Table below has 9 lead-doped crystals. Columns: maximum gap near the Fermi level and substitution energy. All values calculated with PBEsol in VASP.

<table>
<tr><th>crystal</th><th>crystal structure</th><th>defect</th><th>max. gap near the Fermi level (eV)</th><th>substitution energy (eV)</th></tr>
<tr><td>Ag2O</td><td>Cmme</td><td>Pb-doped, +1.6% biaxial strain in the (110) plane, cell of 24 atoms</td><td>0.5</td><td>−0.4</td></tr>
<tr><td>Li2NbBiO6</td><td>R3</td><td>Pb-doped, cell of 70 atoms</td><td>0.6</td><td>1.1</td></tr>
<tr><td>Li3N</td><td>P6/mmm</td><td>Pb-doped, cell of 32 atoms</td><td>0.6</td><td>2.1</td></tr>
<tr><td>YAlIn2N4</td><td>Pm</td><td>Pb-doped, cell of 32 atoms</td><td>0.7</td><td>4.9</td></tr>
<tr><td>MgAlInO4</td><td>R3m</td><td>Pb-doped, cell of 28 atoms</td><td>1.1</td><td>6.9</td></tr>
<tr><td>AlInO3</td><td>R32</td><td>Pb-doped, cell of 40 atoms</td><td>1.2</td><td>2.8</td></tr>
<tr><td>LaCuSeO</td><td>P4/nmm</td><td>Pb-doped, cell of 32 atoms</td><td>1.7</td><td>5.6</td></tr>
<tr><td>Li2O</td><td>antifluorite</td><td>Pb-doped, cell of 24 atoms</td><td>2.0</td><td>6.7</td></tr>
<tr><td>BN</td><td>zinc blende</td><td>Pb-doped, cell of 54 atoms</td><td>3.6</td><td>16.1</td></tr>
</table>

Largest value of substitution energy is for Pb-doped BN (16.1 eV). Smallest is for Pb-doped Ag2O (−0.4 eV). Crystals with a larger maximum gap near the Fermi level mostly have a higher substitution energy too. Not without exceptions. Compare Pb-doped LaCuSeO and Pb-doped MgAlInO4. Pb-doped LaCuSeO has the larger maximum gap near the Fermi level, 1.7 eV against 1.1 eV. But its substitution energy is lower, 5.6 eV against 6.9 eV. All defects here are neutral. Energies refer to exchange of atoms with the pure elements.